Listed here are 13 point defects in crystals that contain bismuth with their distance to the site's neighbours and substitution energy. The values were calculated with PET-OMat-S, using UPET.

```
crystal      crystal structure                                                               defect  mean distance to neighbours (Å)  substitution energy (eV)
KBi2                  I4_1/amd  Rb-doped, +3.6% biaxial strain in the (001) plane, cell of 24 atoms                            4.098                      0.01
GeBi2Te4                     –                                     I-doped, sheet, cell of 28 atoms                            3.278                     -0.14
LiBi                    P4/mmm                                           Sn-doped, cell of 32 atoms                            3.222                      0.06
Bi2Te3                       –                                     S-doped, sheet, cell of 35 atoms                            3.115                     -0.12
GeBi2Te2S2                   –                                     P-doped, sheet, cell of 28 atoms                            2.969                      1.10
BiSb3Te4Se2                  –                                    Ge-doped, sheet, cell of 20 atoms                            2.965                      0.23
Bi3SbTe6                     –                                    Mn-doped, sheet, cell of 20 atoms                            2.911                      0.36
BiSbTe2Se                    –                                    Si-doped, sheet, cell of 20 atoms                            2.892                      0.87
In2BiSb                      –                                    Si-doped, sheet, cell of 24 atoms                            2.864                      1.24
InBiS3                       –                                    Ge-doped, sheet, cell of 35 atoms                            2.687                      1.20
Bi2SeO2                 I4/mmm                                           Au-doped, cell of 25 atoms                            2.571                      2.19
LaBiO3                     R3c                                           Sn-doped, cell of 30 atoms                            2.160                      0.09
La2TiBiO6                   R3                                           Sn-doped, cell of 40 atoms                            2.064                      4.50
```

No crystal in the table exceeds the substitution energy of Sn-doped La2TiBiO6, which is 4.50 eV, and none falls below that of I-doped GeBi2Te4, which is -0.14 eV. On the whole, the substitution energy is lower where the distance to the site's neighbours is larger. One exception is P-doped GeBi2Te2S2: its distance to the site's neighbours of 2.969 Å is larger than the 2.160 Å of Sn-doped LaBiO3, but its substitution energy, 1.10 eV, is higher than that of Sn-doped LaBiO3, 0.09 eV. A mean substitution energy of 2.26 eV is found for the 3 crystals that contain oxygen, and one of 0.48 eV for the remainder. Only neutral defects are treated, and the energies refer to atoms exchanged with the pure elements.